Effective hole mass and band gap for crystals that contain molybdenum

For 8 crystals that contain molybdenum, the effective hole mass and band gap were calculated in CP2K at the optB88-vdW level and are listed in the table. Structures come from an earlier relaxation with r2SCAN+D3(BJ). Mean atomic masses come directly from the formulas, not from the calculations.

| crystal | hole mass (mₑ) | mean atomic mass (u) | band gap (eV) |
|---|---|---|---|
| W2Mo3Se7S3 (Cm) | 0.853 | 86.97 | 0.90 |
| WMoTe2Se2 (Pm) | 1.394 | 115.49 | 0.78 |
| VReMo2S8 (Imm2) | 0.870 | 57.13 | 0.56 |
| W3MoTe2S6 (Pm) | 0.890 | 91.25 | 0.66 |
| WMo3Se2S6 (Imm2) | 0.793 | 68.50 | 0.69 |
| W2Mo2TeSe4S3 (Pm) | 0.993 | 91.60 | 0.75 |
| W2Mo2Te3Se4S (Pm) | 1.178 | 107.53 | 0.70 |
| W3MoTe4Se4 (Cm) | 1.133 | 122.81 | 0.87 |

The effective hole mass and the mean atomic mass tend to rise together: where the effective hole mass is larger, the mean atomic mass is usually higher. The tendency does not hold for WMoTe2Se2 and W3MoTe4Se4. With an effective hole mass of 1.394 mₑ against 1.133 mₑ, WMoTe2Se2 still has a mean atomic mass of 115.49 u, which is lower than the 122.81 u of W3MoTe4Se4. Close in effective hole mass (0.853 mₑ against 0.870 mₑ), W2Mo3Se7S3 and VReMo2S8 still differ clearly in mean atomic mass (86.97 u against 57.13 u).